**A table of refractive indices at 589 nm with excitons for crystals that contain silicon**

I ran G0W0+BSE calculations in VASP for 9 crystals that contain silicon, and the table below gives the refractive indices at 589 nm with excitons that came out of them. Before these calculations, the structures were relaxed with HSE06. The column with the mean atomic mass needs no calculation, as it is fixed by the formula.

```
crystal    structure  refractive index at 589 nm, with excitons  mean atomic mass (u)
Li2SiF6         P321                                       1.37                  17.3
SiO2           I-42d                                       1.50                  20.0
MgSiO3          Cmcm                                       1.77                  20.1
Mg2SiGeO6       C2/m                                       1.84                  24.5
SiGeO4           I-4                                       1.57                  27.5
HfSi5N8          I-4                                       2.29                  30.8
Zr2TiSiO8       Cmm2                                       2.18                  32.2
La2MgSiO6        R-3                                       2.09                  42.6
La2CdSiO6        R-3                                       2.15                  51.4
```

Of all the crystals in the table, HfSi5N8 has the highest refractive index at 589 nm with excitons, at 2.29, while Li2SiF6 has the lowest, at 1.37. The mean atomic mass follows the refractive index at 589 nm with excitons fairly well, in the sense that crystals whose refractive index at 589 nm with excitons is higher mostly have a higher mean atomic mass too. An example that does not follow the pattern is HfSi5N8, whose refractive index at 589 nm with excitons of 2.29 exceeds the 2.09 of La2MgSiO6, while the mean atomic mass of HfSi5N8 (30.8 u) is lower than that of La2MgSiO6 (42.6 u).